**Calculated degree of spin polarisation near the Fermi level and volume per atom of elemental crystals**

Listed are 9 elemental crystals with their degree of spin polarisation near the Fermi level and volume per atom, as calculated by r2SCAN in the unnamed plane-wave code.

```
crystal     degree of spin polarisation (%)  volume per atom (Å³)
Co (bcc)                              71.56                10.953
Ni (fcc)                              77.27                10.508
Co (Fd-3m)                            68.45                11.268
Rh (bcc)                              33.59                14.334
Ir (bcc)                              25.46                14.821
Fe (bcc)                              66.54                11.725
Co (hcp)                              68.55                10.635
Ni (R-3m)                             72.96                10.552
Ni (hcp)                              81.26                10.527
```

At the ends of the range of the volume per atom stand Ir (14.821 Å³) and Ni (fcc) (10.508 Å³). On the whole, the volume per atom is smaller where the degree of spin polarisation near the Fermi level is higher, although the tendency is not strict.

An exception is seen for Co (bcc) and Co (hcp): Co (bcc) has the higher degree of spin polarisation near the Fermi level of the two (71.56 % against 68.55 %), yet its volume per atom is larger (10.953 Å³ against 10.635 Å³). The 3 crystals that contain nickel have a mean volume per atom of 10.529 Å³, the others one of 12.289 Å³.